## Crystals that contain oxygen, with minimum direct gaps

This table holds calculated minimum direct gaps for 16 crystals that contain oxygen. The method is HSE06, and the program is PySCF. The geometries come from an earlier relaxation with PBEsol, not from the method used for the values. The column with the mean atomic mass needs no calculation. The formula fixes it.

```
crystal,minimum direct gap (eV),mean atomic mass (u)
SnO2 (rutile),2.3,50
CsBrO3 (R3m),5.4,52
ZrHfO4 (P-4m2),6.0,56
SrTiO3 (P4mm),3.7,37
ZnCdO2 (P3m1),1.1,52
PbTiO3 (R3m),3.4,61
BaZrO3 (cubic perovskite),4.9,55
LaScO3 (cubic perovskite),4.0,46
HfGeO4 (P-4m2),2.5,53
ScAgO2 (P6_3/mmc),3.8,46
K2BaGeO4 (I-4),4.5,44
GeSnO4 (Cmmm),2.5,43
SrTiO3 (cubic perovskite),3.6,37
SrTiO3 (R3m),3.8,37
GeO2 (rutile),3.2,35
Zn2CdO3 (P3m1),1.2,49
```

Knowing the minimum direct gap of a crystal in this table tells us little about its mean atomic mass. The minimum direct gap ranges from 1.1 eV for ZnCdO2 up to 6.0 eV for ZrHfO4.